**Films that contain silicon: surface energy, work function and mean nearest-neighbour distance**

For 8 films that contain silicon, we worked out the surface energy, work function and mean nearest-neighbour distance. The method was PBE, and the program was GPAW. The table shows the values.

```
crystal          crystal structure    film  surface energy (J/m²)  work function (eV)  mean nearest-neighbour distance (Å)
HfCo2Si2(100)               I4/mmm   9.3 Å                   2.56               4.568                                2.353
TaW2Si6(001)                  Fmmm  20.7 Å                   2.23               4.403                                2.602
TiSiGe(110)                   F222   8.5 Å                   1.84               3.994                                2.548
TiSi2(001)                    Cmcm   8.9 Å                   1.58               4.500                                2.482
PdSi(100)                     Pnma   8.4 Å                   1.47               4.799                                2.432
Co2SiGe(100)                  P2_1   9.1 Å                   1.44               4.514                                2.339
SrAl2Si2(11-20)              P-3m1   6.3 Å                   0.83               3.769                                2.623
SrSi2(001)                  P4_332   6.6 Å                   0.81               3.399                                2.639
```

The work function and the mean nearest-neighbour distance tend to move in opposite directions. A crystal with a larger work function usually has a smaller mean nearest-neighbour distance. Compare PdSi(100) with Co2SiGe(100). The work function is larger for PdSi(100) (4.799 eV) than for Co2SiGe(100) (4.514 eV). But the mean nearest-neighbour distance of PdSi(100) (2.432 Å) is larger than that of Co2SiGe(100) (2.339 Å). In the table, the mean nearest-neighbour distance ranges from 2.339 Å for Co2SiGe(100) to 2.639 Å for SrSi2(001). So SrSi2(001) has the largest mean nearest-neighbour distance and Co2SiGe(100) the smallest mean nearest-neighbour distance.